Calculated formation energy and lattice parameter a for crystals with the half-Heusler structure

The formation energy and lattice parameter a of 12 crystals with the half-Heusler structure are given in the table. All of them were obtained from calculations with PBE in SIESTA 5.4.2.

```
crystal	formation energy (eV/atom)	a (Å)
NaLiO	-1.44	5.2374
NiIrSi	0.05	5.5633
TiNiSi	-0.76	5.5824
FeSiAs	0.02	5.5917
PtIrSi	-0.59	5.6820
VRuSi	-0.25	5.7227
PdSiAs	-0.07	6.0548
MnPtSb	-0.30	6.2502
MnHgSi	0.42	6.2514
LiInGe	-0.25	6.4193
HfPdSn	-0.03	6.5629
YAlAu	-0.58	6.6051
```

Of the crystals in the table, YAlAu has the largest lattice parameter a (6.6051 Å) and NaLiO the smallest lattice parameter a (5.2374 Å). In this table the lattice parameter a and the formation energy show no clear relation to each other. With a lattice parameter a of 5.5824 Å, TiNiSi is very close to FeSiAs at 5.5917 Å. Even so, the formation energy of TiNiSi is -0.76 eV/atom, clearly apart from the 0.02 eV/atom of FeSiAs.